The table below lists lattice parameter b and mean nearest-neighbour distance for 6 crystals of space group Pm that contain nitrogen. All values are calculated, using HSE06 in VASP 6.6.1.

<table>
<tr><th>crystal</th><th>b (Å)</th><th>mean nearest-neighbour distance (Å)</th></tr>
<tr><td>SiSn5N8</td><td>3.332</td><td>1.94</td></tr>
<tr><td>Si3Sn3N8</td><td>3.140</td><td>1.81</td></tr>
<tr><td>SiGe5N8</td><td>3.044</td><td>1.80</td></tr>
<tr><td>Si5SnN8</td><td>2.981</td><td>1.74</td></tr>
<tr><td>Si3CN4</td><td>2.765</td><td>1.63</td></tr>
<tr><td>SiC3N4</td><td>2.479</td><td>1.48</td></tr>
</table>

The order by mean nearest-neighbour distance and the order by lattice parameter b are identical here. The largest lattice parameter b in the table belongs to SiSn5N8 (3.332 Å). The smallest belongs to SiC3N4 (2.479 Å). The mean lattice parameter b is 3.151 Å for the 3 crystals that contain tin. For all others it is 2.763 Å.